Change in volume per atom, substitution energy and density of states near the Fermi level for a set of chlorine-doped crystals

We start with a table of 9 chlorine-doped crystals. Its columns show the change in volume per atom, substitution energy and density of states near the Fermi level, each calculated with VASP at the PBE+D3(BJ) level.

\begin{tabular}{lrrrrr}
\hline
crystal & crystal structure & defect & change in volume (\%) & substitution energy (eV) & DOS within 0.4 eV of the Fermi level (states/eV per atom) \\
\hline
Zr2Pt3Se8S2 & P-3m1 & Cl-doped, cell of 45 atoms & 0.539 & -0.16 & 0.211 \\
AuSe & C2/m & Cl-doped, cell of 36 atoms & 0.238 & 0.26 & 0.217 \\
NbWSe4 & P-6m2 & Cl-doped, cell of 24 atoms & -0.343 & -1.05 & 0.303 \\
ZrTeSe & P-3m1 & Cl-doped, cell of 24 atoms & -0.300 & -0.50 & 0.309 \\
Sn2Te2SeS & P3m1 & Cl-doped, cell of 24 atoms & -0.420 & -1.31 & 0.343 \\
NbMo3Se8 & Pmm2 & Cl-doped, cell of 24 atoms & -1.439 & 0.21 & 0.345 \\
NbWTe2Se2 & P3m1 & Cl-doped, cell of 24 atoms & -0.364 & -0.88 & 0.346 \\
VInP2I2 & P-6m2 & Cl-doped, cell of 24 atoms & -1.679 & -0.55 & 0.505 \\
TaMoSe2S2 & P-6m2 & Cl-doped, −3\% biaxial strain in the (0001) plane, cell of 24 atoms & -0.736 & 0.93 & 0.574 \\
\hline
\end{tabular}

The density of states near the Fermi level ranges from 0.211 states/eV per atom for Cl-doped Zr2Pt3Se8S2 up to 0.574 states/eV per atom for Cl-doped TaMoSe2S2. In most cases, a crystal whose change in volume per atom is larger has a lower density of states near the Fermi level. Compare Cl-doped ZrTeSe with Cl-doped NbWSe4. Although Cl-doped ZrTeSe has the larger change in volume per atom of the two (-0.300 % and -0.343 %), its density of states near the Fermi level of 0.309 states/eV per atom is higher than the 0.303 states/eV per atom of Cl-doped NbWSe4. All defects here are neutral. Their energies refer to atoms exchanged with the pure elements.